Debye temperature, longitudinal speed of sound, volume per atom and Poisson's ratio of crystals that contain calcium

With GPAW 26.7.0, the Debye temperature, longitudinal speed of sound, volume per atom and Poisson's ratio were computed at the PBEsol level for 13 crystals that contain calcium, which are collected in the following table.

<table>
<tr><th>crystal</th><th>structure</th><th>elastic Debye temperature (K)</th><th>longitudinal speed of sound (km/s)</th><th>volume per atom (Å³)</th><th>Poisson's ratio</th></tr>
<tr><td>CaMgSi2O6</td><td>R-3</td><td>723.9</td><td>8.565</td><td>11.262</td><td>0.26</td></tr>
<tr><td>CaTiO3</td><td>cubic perovskite</td><td>776.5</td><td>9.237</td><td>11.411</td><td>0.26</td></tr>
<tr><td>Ca2ZrTiO6</td><td>P4mm</td><td>480.2</td><td>6.582</td><td>12.977</td><td>0.32</td></tr>
<tr><td>SrCaW2O8</td><td>I-4</td><td>317.5</td><td>4.360</td><td>13.615</td><td>0.31</td></tr>
<tr><td>CaO</td><td>rock salt</td><td>666.7</td><td>8.059</td><td>13.638</td><td>0.22</td></tr>
<tr><td>CaMnF6</td><td>Fm-3m</td><td>406.8</td><td>6.097</td><td>16.580</td><td>0.32</td></tr>
<tr><td>CaMgS2</td><td>P4/mmm</td><td>502.8</td><td>6.980</td><td>20.141</td><td>0.23</td></tr>
<tr><td>CaMgSi</td><td>P4/nmm</td><td>470.8</td><td>6.697</td><td>22.849</td><td>0.21</td></tr>
<tr><td>CaLiSb</td><td>P4/nmm</td><td>308.5</td><td>4.482</td><td>24.375</td><td>0.21</td></tr>
<tr><td>CaSn3</td><td>Cu3Au type</td><td>218.2</td><td>3.607</td><td>25.722</td><td>0.30</td></tr>
<tr><td>Ca2AsBr</td><td>R-3m</td><td>267.0</td><td>4.219</td><td>27.467</td><td>0.25</td></tr>
<tr><td>Ca2MgCd3Sb4</td><td>Cm</td><td>224.0</td><td>3.700</td><td>27.674</td><td>0.28</td></tr>
<tr><td>CaMgInAgSe4</td><td>I-4</td><td>153.0</td><td>3.604</td><td>28.585</td><td>0.41</td></tr>
</table>

Crystals with a larger volume per atom tend to have a lower Debye temperature. An exception to this tendency is CaMgS2: its volume per atom is larger than that of SrCaW2O8 (20.141 Å³ against 13.615 Å³), yet its Debye temperature is higher (502.8 K against 317.5 K). Another exception is given by CaO and Ca2ZrTiO6. Although the volume per atom of CaO is larger than that of Ca2ZrTiO6 (13.638 Å³ against 12.977 Å³), the Debye temperature of CaO is higher (666.7 K against 480.2 K).